Comparing maximum gap near the Fermi level, distance to the site's neighbours and change in volume per atom across point defects in crystals that contain indium

Here, 15 point defects in crystals that contain indium are listed with their maximum gap near the Fermi level, distance to the site's neighbours and change in volume per atom. Each value was computed with PBEsol in VASP.

```
crystal,crystal structure,defect,max. gap near the Fermi level (eV),mean distance to neighbours (Å),change in volume (%)
ZnIn2S4,I4_1/amd,"Al-doped, cell of 28 atoms",1.2,2.30,0.348
ScGaIn2N4,P3m1,"Sn-doped, cell of 32 atoms",0.3,2.14,2.261
YSc2InN4,P2/m,12.5% O,0.9,2.35,-0.437
Al2GaIn2N5,R3m,"Ge-doped, cell of 30 atoms",0.4,1.88,-1.548
Al3In2AsP4,Imm2,12.5% Si,0.8,2.51,1.010
AlInAsP,P3m1,"Si-doped, cell of 36 atoms",0.2,2.40,0.140
InAlN2,P3m1,12.5% Si,0.4,1.83,-0.453
VInC2,R3m,7.14% P,0.6,2.41,3.615
AlInAs2,P-4m2,12.5% Sn,0.5,2.67,0.920
AlIn3As4,P-43m,"Si-doped, cell of 32 atoms",0.2,2.53,-0.132
AlGa2InP4,Cm,12.5% Ge,0.4,2.42,0.454
InAlSb2,P-4m2,"25% Cd, −2.25% biaxial strain in the (001) plane",0.4,2.75,0.272
MgIn4CdO8,F-43m,6.25% F,1.1,2.37,1.960
AlGaIn2P4,P-4m2,12.5% Sn,1.1,2.57,0.652
AlIn2As3,I-4m2,"P-doped, cell of 30 atoms",0.3,2.48,-0.674
```

Knowing the distance to the site's neighbours of a crystal in this table does not help much to guess its change in volume per atom.